Bulk modulus and shear modulus across crystals that contain lead

The table lists the bulk modulus and shear modulus of 11 crystals that contain lead, calculated with MACE-MPA-0 in MACE. Mean atomic masses are taken from the formula and were not calculated.

```
crystal              bulk modulus (GPa)  shear modulus (GPa)  mean atomic mass (u)
Pb5Te4Se (R-3m)                   39.38                20.83                   163
Zr10AlSnPb6 (P-31m)              107.96                60.37                   128
CuPbS2 (P4/mmm)                   63.83                27.77                    84
Sn9Pb3O16 (C222)                  44.13                14.99                    69
Li2MgPb (P6_3/mmc)                28.80                18.28                    61
BaSrTiPbO6 (F-43m)               134.76                66.51                    58
Li3Pb (Fm-3m)                     22.12                14.99                    57
WGe2PbO8 (Cmm2)                  144.71                82.67                    55
Ca2SnPbO6 (P4/mmm)               140.14                66.05                    50
Si3Ge2PbC6 (P31m)                170.97               100.79                    42
SiPbB2O6 (R-3)                   142.89                65.71                    35
```

Si3Ge2PbC6 has the highest bulk modulus in the table (170.97 GPa), and Li3Pb has the lowest (22.12 GPa). The bulk modulus tends to be higher where the shear modulus is higher. Compare BaSrTiPbO6 and SiPbB2O6: the shear modulus is 66.51 GPa against 65.71 GPa, the bulk modulus 134.76 GPa against 142.89 GPa, so BaSrTiPbO6 combines a higher shear modulus with a bulk modulus that is lower. Averaged over the 5 crystals that contain oxygen, the bulk modulus is 121.33 GPa. The remaining crystals average 72.18 GPa.